### Crystals of three elements: densities of states near the Fermi level

Calculated densities of states near the Fermi level for 19 crystals of three elements are given in the table. The calculations used LAK as implemented in VASP. The crystal structures had been relaxed with PBEsol before these calculations. The mean atomic mass is not a result of the calculations. It follows directly from the formula.

```
crystal,structure,mean atomic mass (u),DOS within 0.2 eV of the Fermi level (states/eV per atom)
Hf4CN2,I-4m2,107.71,0.51
TiCo4Ge,P-6m2,59.37,0.78
Al2NiCu2,R3m,47.95,0.45
Cd4Sb2O,I4/mmm,101.31,0.16
CuAgSn2,Pmma,102.21,0.33
Cd2BiBr,P3m1,128.43,0.18
MoSiGe,I4mm,65.55,0.07
Ga2Cd3Pt3,Pmm2,132.74,0.28
Si5GeC2,R3m,29.63,0.21
MgAuPt4,P-6,166.93,0.56
YNi2P2,I4/mmm,53.65,0.28
Ta3Nb3Sn2,R32,132.37,1.10
Cr3ReSi4,R3,56.82,0.48
NaMgPt4,P-6,137.94,0.45
TaAgO3,cubic perovskite,67.36,1.20
Ti4Si3Ge,P2/m,43.54,0.46
ZrTa3Si4,Pmm2,93.30,0.37
TiNbO4,Cmmm,34.13,0.53
TaAsSe4,Cmmm,95.29,0.22
```

Of the crystals listed, TaAgO3 has the highest density of states near the Fermi level, at 1.20 states/eV per atom, while MoSiGe has the lowest, at 0.07 states/eV per atom. I see no clear relation between the density of states near the Fermi level and the mean atomic mass in this table. Averaged over the 4 crystals that contain tantalum, the density of states near the Fermi level is 0.72 states/eV per atom. For the rest of the table the mean is 0.38 states/eV per atom.